Crystals that contain oxygen: Poisson's ratio, elastic constant C12 and elastic constant C44

The table lists the Poisson's ratio, elastic constant C12 and elastic constant C44 of 7 crystals that contain oxygen. We calculate all values with PET-OMAD-S in UPET.

```
crystal	structure	Poisson's ratio	C12 (GPa)	C44 (GPa)
SiO2	P4_32_12	-0.286	2	68
Sc3GaO	Pm-3m	0.251	59	59
BaPbO3	cubic perovskite	0.264	53	49
Ba2YNbO6	Fm-3m	0.266	68	62
WO3	P4/nmm	0.268	195	58
Mg6WSO12	R-3	0.277	85	81
BaWO3	cubic perovskite	0.325	128	64
```

The Poisson's ratio ranges from -0.286 for SiO2 up to 0.325 for BaWO3. As a rule, the table shows a higher Poisson's ratio for crystals whose elastic constant C12 is higher. Compared with BaPbO3, Sc3GaO goes against the trend. It has a higher elastic constant C12, 59 GPa instead of 53 GPa, and still its Poisson's ratio of 0.251 is lower than the 0.264 of BaPbO3.